Band gaps of crystals that contain scandium

We calculated the band gaps of 9 crystals that contain scandium with mTASK in VASP. The table gives the values. Before these calculations, the structures were relaxed with r2SCAN. The mean atomic mass in the table was not a result of the calculations but followed from the formula of each crystal.

| crystal | structure | band gap (eV) | mean atomic mass (u) |
|---|---|---|---|
| Sc2In2Sb3F3 | C2 | 0.208 | 74.18 |
| ScTlCu2O4 | P-6m2 | 0.000 | 55.05 |
| Y2ScCu2AgO6 | C2 | 3.352 | 46.14 |
| Sc2GaIn2N5 | R3m | 2.755 | 45.93 |
| Y2ScCu3O6 | C2/m | 3.548 | 42.45 |
| Sc2AlIn2N5 | R3m | 2.825 | 41.66 |
| ScInO3 | R32 | 4.758 | 41.55 |
| CuScO2 | P6_3/mmc | 3.244 | 35.12 |
| Sc2Ge2O7 | C2/m | 6.276 | 31.56 |

Crystals with a larger band gap mostly had a lower mean atomic mass. Against this tendency, Y2ScCu2AgO6 had a larger band gap than Sc2AlIn2N5 (3.352 eV against 2.825 eV) but a mean atomic mass that was higher (46.14 u against 41.66 u).

A further deviation appeared when Y2ScCu3O6 was compared with CuScO2. The mean atomic mass of Y2ScCu3O6 came out higher (42.45 u against 35.12 u), although Y2ScCu3O6 had the larger band gap (3.548 eV against 3.244 eV). In this set, the band gap was largest for Sc2Ge2O7, with 6.276 eV, and smallest for ScTlCu2O4, with 0.000 eV.